## Computed electron affinity and surface energy for films with (11-20) faces

The 10 films with (11-20) faces in the table were treated with r2SCAN+D3(BJ) in the unnamed plane-wave code, and their electron affinity and surface energy are given as calculated.

| crystal | crystal structure | film | electron affinity (eV) | surface energy (J/m²) |
|---|---|---|---|---|
| NaAuSe(11-20) | P6_3/mmc | 8.8 Å | 3.1 | 0.26 |
| KClO3(11-20) | R3m | 8.6 Å | 0.9 | 0.27 |
| GaHgSbTe(11-20) | R3m | 11.1 Å | 4.1 | 0.42 |
| ScInCu2O4(11-20) | P-3m1 | 6.5 Å | 3.7 | 1.26 |
| CaRu2O6(11-20) | P-31m | 5.2 Å | 4.5 | 0.89 |
| GaInP2(11-20) | P3m1 | 8.0 Å | 3.7 | 0.78 |
| CdCN2(11-20) | R-3m | 5.3 Å | 2.6 | 0.72 |
| InBiO3(11-20) | R3c | 11.7 Å | 3.5 | 1.27 |
| CuScO2(11-20) | P6_3/mmc | 4.9 Å | 1.9 | 1.50 |
| Al2InAsN2(11-20) | P3m1 | 7.0 Å | 4.4 | 0.82 |

At the top of the electron affinity scale stands CaRu2O6(11-20) with 4.5 eV, at the bottom KClO3(11-20) with 0.9 eV. Across the table, the electron affinity varies without evident dependence on the surface energy.